**Minimum direct gap and ionisation energy of films that contain oxygen**

Calculated values, HSE06 in VASP 6.6.1: minimum direct gap and ionisation energy for 10 films that contain oxygen, one row per crystal. Geometries: relaxed earlier with r2SCAN, then kept fixed for these calculations.

```
crystal          crystal structure    film  minimum direct gap (eV)  ionisation energy (eV)
NbVO5(010)                      Cm   3.7 Å                     3.78                    7.89
TaVO5(010)                  P2_1/m   7.4 Å                     3.20                    7.68
ZnSiO3(11-20)                  R3m   6.3 Å                     4.67                    7.44
MgScGaO4(11-20)                R3m   6.6 Å                     4.74                    6.89
ZnCdO2(11-20)                  R3m   6.9 Å                     2.20                    6.63
MgCd3O4(010)                  Amm2   8.6 Å                     1.94                    6.15
Ag2O(111)                    Pn-3m   8.1 Å                     1.53                    5.76
Mg5ZnO6(010)                  Cmmm  12.7 Å                     4.93                    5.47
LaLuO3(11-20)                 P3m1   3.7 Å                     4.18                    5.41
K2O(110)              antifluorite   9.0 Å                     1.99                    3.18
```

I get the smallest minimum direct gap for Ag2O(111) (1.53 eV) and the largest minimum direct gap for Mg5ZnO6(010) (4.93 eV). I checked whether the ionisation energy tracks the minimum direct gap, and in this set it does not in any clear way.